The table below lists the formation energy and mean nearest-neighbour distance of 17 crystals that contain hafnium, calculated with MACE-MPA-0+D3(BJ) in MACE 0.3.16. Unlike the other columns, the mean atomic mass is determined by the formula alone and is not a result of the calculations.

```
crystal      structure  formation energy (eV/atom)  mean nearest-neighbour distance (Å)  mean atomic mass (u)
ZrHf3S8           P2/m                      -1.686                                 2.54                  73.6
HfS2         CdI2 type                      -1.702                                 2.54                  80.9
ZrHf4Ti3S16      P-3m1                      -1.557                                 2.49                  60.9
Hf2BrN2Cl          R3m                      -2.010                                 2.35                  83.4
BaSr2Hf3O9      P4/mmm                      -3.616                                 2.23                  66.1
BaSrZrHfO6        C2/c                      -3.544                                 2.22                  59.1
CsLaZrHfO6        Amm2                      -3.393                                 2.21                  63.8
ZrHfPb2O6         I4mm                      -2.708                                 2.15                  78.0
Sr3HfTiSnO9       Amm2                      -3.155                                 2.13                  50.1
Sr3HfTi2O9      P4/mmm                      -3.449                                 2.13                  45.4
Zr3HfO8           Pmm2                      -3.582                                 2.10                  48.3
Zr3HfO8             P1                      -3.639                                 2.09                  48.3
Zr3HfO8           C222                      -3.580                                 2.08                  48.3
Zr2HfTiO8        P-4m2                      -3.458                                 2.03                  44.7
HfSiC2              Cm                      -0.027                                 1.96                  57.6
Li2HfTeO6           R3                      -2.398                                 1.96                  41.6
ZrHfSiGeO8         I-4                      -3.073                                 1.80                  41.5
```

For most of the crystals, a higher mean atomic mass goes together with a larger mean nearest-neighbour distance. Not all crystals follow this pattern. The mean atomic mass is higher for HfSiC2 (57.6 u) than for Sr3HfTi2O9 (45.4 u), whereas the mean nearest-neighbour distance of HfSiC2 (1.96 Å) is smaller than that of Sr3HfTi2O9 (2.13 Å). The trend is also broken by ZrHfPb2O6 relative to ZrHf4Ti3S16: despite a higher mean atomic mass (78.0 u versus 60.9 u), ZrHfPb2O6 shows a mean nearest-neighbour distance of 2.15 Å, which is smaller than the 2.49 Å of ZrHf4Ti3S16.